Crystals that contain chlorine compared by net spin moment per atom, band gap and density

Below are net spin moment per atom, band gap and density of 11 crystals that contain chlorine, calculated with PBE using VASP. The mean atomic mass is not a computed result, it follows from the formula.

| crystal | structure | net moment per atom (μB) | mean atomic mass (u) | band gap (eV) | density (g/cm³) |
|---|---|---|---|---|---|
| Li2MnCl4 | I4/mmm | 0.000 | 30.1 | 2.408 | 2.53 |
| Li6NiCl8 | Fm-3m | 0.133 | 25.6 | 1.329 | 2.36 |
| Na2NiCl4 | Pbam | 0.286 | 35.2 | 1.122 | 2.68 |
| TiBrCl | half-Heusler | 0.667 | 54.4 | 0.928 | 4.00 |
| RbVCl3 | P6_3/mmc | 0.600 | 48.6 | 0.449 | 2.92 |
| Mn2PCl | P-6m2 | 0.000 | 44.1 | 0.436 | 4.23 |
| La3PrCl4O4 | I4mm | 0.167 | 63.6 | 0.403 | 5.38 |
| Mn2BiCl | P-6m2 | 0.000 | 88.6 | 0.220 | 6.19 |
| CeClO | P4/nmm | 0.333 | 63.9 | 0.000 | 5.54 |
| Na2Ti3Cl8 | R-3m | 0.462 | 36.4 | 0.000 | 2.55 |
| Ce2Br3Cl3 | Pm | 0.250 | 78.3 | 0.000 | 4.47 |

Mn2BiCl has the highest density (6.19 g/cm³), Li6NiCl8 the lowest (2.36 g/cm³). The density and the mean atomic mass tend to move together: higher density, higher mean atomic mass. An exception: Na2NiCl4 has a higher density than Na2Ti3Cl8 (2.68 g/cm³, 2.55 g/cm³), and still its mean atomic mass is lower (35.2 u, 36.4 u). Na2Ti3Cl8 has heavier atoms than Na2NiCl4 but is still less dense. Its atoms take up more room, 23.709 Å³ against 21.786 Å³, and with density being mean atomic mass over volume per atom, that settles it. The band gaps here are from PBE, which typically gives values smaller than measured.